Calculations with PW91 in FLEUR have given us the densities of states near the Fermi level of 9 crystals of four elements, which are set out in the table below. Structural relaxation had already been carried out with PBE+D3(BJ) before these values were calculated. No calculation stands behind the mean atomic mass, which we obtained from the formula of each crystal.

| crystal | mean atomic mass (u) | DOS within 0.2 eV of the Fermi level (states/eV per atom) |
|---|---|---|
| TaBi2SbI2 (P-6m2) | 162 | 0.67 |
| NbBi2SbI2 (P-6m2) | 148 | 0.72 |
| NbWSe2S2 (Cm) | 83 | 0.49 |
| ReMoSeS3 (P3m1) | 76 | 0.52 |
| TaMoSeS3 (P3m1) | 75 | 0.41 |
| TiSnSe2S2 (P2/m) | 65 | 0.25 |
| NbSnSeS3 (P3m1) | 64 | 0.42 |
| NbMoSeS3 (P3m1) | 61 | 0.46 |
| VSnSeS3 (P3m1) | 57 | 0.44 |

The table suggests that a higher mean atomic mass goes, more often than not, with a higher density of states near the Fermi level. Against this trend, TaMoSeS3 combines a higher mean atomic mass than NbMoSeS3 (75 u versus 61 u) with a density of states near the Fermi level that is lower (0.41 states/eV per atom versus 0.46 states/eV per atom).